### Calculated shear modulus and density of states near the Fermi level of crystals that contain niobium

Below, 12 crystals that contain niobium are listed together with their shear modulus and density of states near the Fermi level, which were obtained from PBEsol calculations in the unnamed plane-wave code.

```
crystal,shear modulus (GPa),DOS within 0.2 eV of the Fermi level (states/eV per atom)
HfTi2NbN4 (P4/mmm),183.1,0.38
ZrHfNbN3 (P3m1),167.4,0.34
NbV2Si6 (C222),150.2,0.51
Ta5NbC3 (P31m),143.7,0.26
NbSi2 (I4/mmm),138.1,0.31
NbAl2Ru3 (P4/mmm),114.9,0.40
HfNbN (P4/nmm),112.3,0.47
Ti2NbRu3 (P4/mmm),101.0,0.54
TiTaNbRu3 (P4mm),92.3,0.79
NbRu4Mo (C2/m),78.5,1.20
Nb8Au (I4/mmm),53.4,0.86
ZrNb (Cmmm),23.2,1.71
```

Where the density of states near the Fermi level is higher, the shear modulus is mostly lower. This tendency is not followed by HfTi2NbN4 and Ta5NbC3. Although HfTi2NbN4 has the higher density of states near the Fermi level (0.38 states/eV per atom, compared with 0.26 states/eV per atom for Ta5NbC3), its shear modulus of 183.1 GPa is higher than the 143.7 GPa of Ta5NbC3. NbV2Si6 and NbSi2 also depart from the tendency. Although a higher density of states near the Fermi level is obtained for NbV2Si6 (0.51 states/eV per atom, compared with 0.31 states/eV per atom for NbSi2), its shear modulus of 150.2 GPa is higher than the 138.1 GPa found for NbSi2. For ZrNb a density of states near the Fermi level of 1.71 states/eV per atom was obtained, the highest in the set, and for Ta5NbC3 one of 0.26 states/eV per atom, the lowest.